PBEsol calculations performed in VASP provide the formation energies of the 10 crystals that contain tungsten collected here. Unlike the other columns, the mean atomic mass is determined by the formula alone and was not calculated.

| crystal | mean atomic mass (u) | formation energy (eV/atom) |
|---|---|---|
| WO3 (Pbcm) | 57.96 | -2.2111 |
| WSO (Cmmm) | 77.30 | -1.0997 |
| TaWMoN3 (P-6m2) | 83.79 | -0.7128 |
| TiW2MoGe8 (Pm) | 91.04 | -0.1742 |
| WSe3 (P2_1/c) | 105.19 | -0.0678 |
| WSeO6 (P4/mmm) | 44.85 | -1.0953 |
| WTeO6 (R32) | 50.93 | -1.5648 |
| Ta2W2CN3 (Fmm2) | 97.95 | -0.8307 |
| CoWB (Pnma) | 84.53 | -0.5058 |
| W2MoC3 (Cm) | 83.28 | -0.2314 |

A higher mean atomic mass is, for most entries, accompanied by a higher formation energy. The trend does not hold for Ta2W2CN3 and W2MoC3. Although the mean atomic mass of Ta2W2CN3, 97.95 u, is higher than that of W2MoC3, 83.28 u, the formation energy of Ta2W2CN3 (-0.8307 eV/atom) is lower than that of W2MoC3 (-0.2314 eV/atom). A further deviation concerns WO3. Its mean atomic mass is higher than that of WSeO6 (57.96 u against 44.85 u), but its formation energy is nevertheless lower, at -2.2111 eV/atom compared with -1.0953 eV/atom for WSeO6. The highest formation energy in the table belongs to WSe3 (-0.0678 eV/atom), the lowest formation energy to WO3 (-2.2111 eV/atom).